The table below lists the Fermi velocity, density and formation energy of 16 crystals of two elements, as calculated with PBE in VASP. With PBE, calculated volumes generally exceed measured ones by a small amount, so the densities come out somewhat low.

| crystal | structure | mean Fermi velocity (×10⁵ m/s) | density (g/cm³) | formation energy (eV/atom) |
|---|---|---|---|---|
| Ti3Al | I4/mmm | 2.06 | 4.24 | -0.25 |
| MoP | rock salt | 3.74 | 6.96 | -0.01 |
| CuRu3 | P4/mmm | 3.78 | 11.36 | 0.23 |
| PdSe | wurtzite | 3.96 | 6.77 | -0.10 |
| Pt3W | I4/mmm | 4.11 | 20.60 | -0.25 |
| HfNb | CsCl type | 4.12 | 11.32 | 0.13 |
| CsRb | P4/mmm | 4.55 | 1.76 | -0.01 |
| BaSb2 | Cmmm | 4.65 | 5.64 | -0.64 |
| TaPd3 | I4/mmm | 5.17 | 13.37 | -0.48 |
| ZrGa3 | I4/mmm | 7.20 | 7.08 | -0.48 |
| W3Mo | R-3m | 7.54 | 16.72 | 0.00 |
| NbW2 | CdI2 type | 7.79 | 15.29 | -0.07 |
| Li3In | Fm-3m | 8.44 | 3.05 | -0.25 |
| Al3Au | Fm-3m | 9.94 | 6.69 | -0.02 |
| Ga2Cu | CdI2 type | 10.46 | 7.17 | -0.01 |
| GaGe | I-4m2 | 10.75 | 6.16 | 0.14 |

Within this table, the Fermi velocity showed no consistent dependence on the formation energy. A mean Fermi velocity of 9.47 ×10⁵ m/s was found for the 3 crystals that contain gallium, against 5.37 ×10⁵ m/s for the rest.